Films that contain aluminium: work function and density of states near the Fermi level

For 13 films that contain aluminium, the work function and density of states near the Fermi level were calculated with optB88-vdW using SIESTA, and the results are collected in the table below. Structural relaxation was carried out separately, with PBEsol, before the present calculations were run.

| crystal | crystal structure | film | work function (eV) | DOS within 0.2 eV of the Fermi level (states/eV per atom) |
|---|---|---|---|---|
| Al2Cu2Sn(010) | – | 9 Å, Sn at the surface | 4.179 | 0.355 |
| Al3Ni(010) | Pnma | 11.0 Å | 3.819 | 0.342 |
| Al2Ni(100) | – | 8 Å, Al at the surface | 4.459 | 0.323 |
| Al2NiRh(110) | P4/mmm | 10.4 Å | 4.699 | 0.464 |
| AlPd(110) | CsCl type | 8.6 Å | 4.694 | 0.387 |
| Al5Mo(10-10) | P6_322 | 12.7 Å | 3.991 | 0.333 |
| TiAlRu2(110) | Heusler | 8.5 Å | 4.529 | 0.674 |
| Al2CoNi(100) | P2_1 | 13.7 Å | 4.495 | 0.639 |
| VAl3O6(0001) | – | 9 Å, V at the surface | 3.249 | 0.509 |
| Al2InCu2(010) | – | 9 Å, In at the surface | 3.969 | 0.371 |
| Ti2AlC(11-20) | P6_3/mmc | 7.6 Å | 3.029 | 0.789 |
| AlNi3(111) | Cu3Au type | 8.1 Å | 4.725 | 1.014 |
| Al6Co(100) | I4/mmm | 4.2 Å | 4.026 | 0.681 |

No clear relationship between the density of states near the Fermi level and the work function emerges from this table. The highest density of states near the Fermi level in the table belongs to AlNi3(111) (1.014 states/eV per atom). The lowest density of states near the Fermi level belongs to Al2Ni(100) (0.323 states/eV per atom).